### Computed effective hole mass, band gap and effective electron mass for crystals of four elements

With revTPSS in VASP, the effective hole mass, band gap and effective electron mass were calculated for 9 crystals of four elements, and the table collects the results. The crystal structures had been relaxed beforehand with PBE. Unlike the other columns, the mean atomic mass is fixed by the formula alone.

| crystal | mean atomic mass (u) | hole mass (mₑ) | band gap (eV) | electron mass (mₑ) |
|---|---|---|---|---|
| Sc2Sb2Te3Se3 (Pm) | 95 | 0.675 | 0.398 | 0.446 |
| LiAgBrCl (P4/mmm) | 58 | 0.576 | 1.187 | 0.281 |
| Sc2AlInN4 (Cm) | 36 | 0.492 | 1.331 | 0.503 |
| Ba2Sr2TeSe3 (P4/mmm) | 102 | 0.443 | 2.011 | 0.388 |
| Si2GeSnO8 (Pm) | 31 | 1.405 | 2.158 | 0.297 |
| BaCa7Zn4S12 (Pm) | 44 | 0.734 | 2.360 | 0.517 |
| LaYAl2O6 (P-3m1) | 38 | 1.637 | 3.375 | 0.378 |
| TaInSi2O8 (I-4m2) | 40 | 2.453 | 3.619 | 1.415 |
| YScAl2O6 (P-3m1) | 28 | 1.162 | 3.784 | 0.396 |

The band gap ranges from 0.398 eV for Sc2Sb2Te3Se3 to 3.784 eV for YScAl2O6. Crystals with a larger band gap tend to have a larger effective hole mass as well. The tendency does not hold for Ba2Sr2TeSe3 and Sc2Sb2Te3Se3: the band gap of Ba2Sr2TeSe3 is larger (2.011 eV against 0.398 eV), but its effective hole mass, 0.443 mₑ, is smaller than that of Sc2Sb2Te3Se3, 0.675 mₑ. A mean band gap of 3.234 eV holds for the 4 crystals that contain oxygen, and one of 1.457 eV for the others.